Computed band gaps of crystals of space group C2/m

We calculated band gaps for 6 crystals of space group C2/m. The runs used optB88-vdW in VASP. Results are in the table. The crystal structures were relaxed beforehand with r2SCAN. The mean atomic mass is not a calculated result. It follows from the formula.

```json
[
  {"crystal": "HfSn3O8", "band gap (eV)": 2.053, "mean atomic mass (u)": 55.2},
  {"crystal": "Al2Ga2SiO8", "band gap (eV)": 3.771, "mean atomic mass (u)": 26.9},
  {"crystal": "Ti2SiGe", "band gap (eV)": 0.000, "mean atomic mass (u)": 49.1},
  {"crystal": "Zr2SiGe", "band gap (eV)": 0.000, "mean atomic mass (u)": 70.8},
  {"crystal": "Hf2SiGe", "band gap (eV)": 0.000, "mean atomic mass (u)": 114.4},
  {"crystal": "Lu2Si2O7", "band gap (eV)": 4.737, "mean atomic mass (u)": 47.1}
]
```

The trend is negative. Crystals whose band gap is larger usually show a lower mean atomic mass. HfSn3O8 and Ti2SiGe go against this. HfSn3O8 has the larger band gap (2.053 eV against 0.000 eV), yet its mean atomic mass is higher: 55.2 u against 49.1 u. Mean band gap: 0.000 eV for the 3 crystals that contain germanium, 3.520 eV for the rest.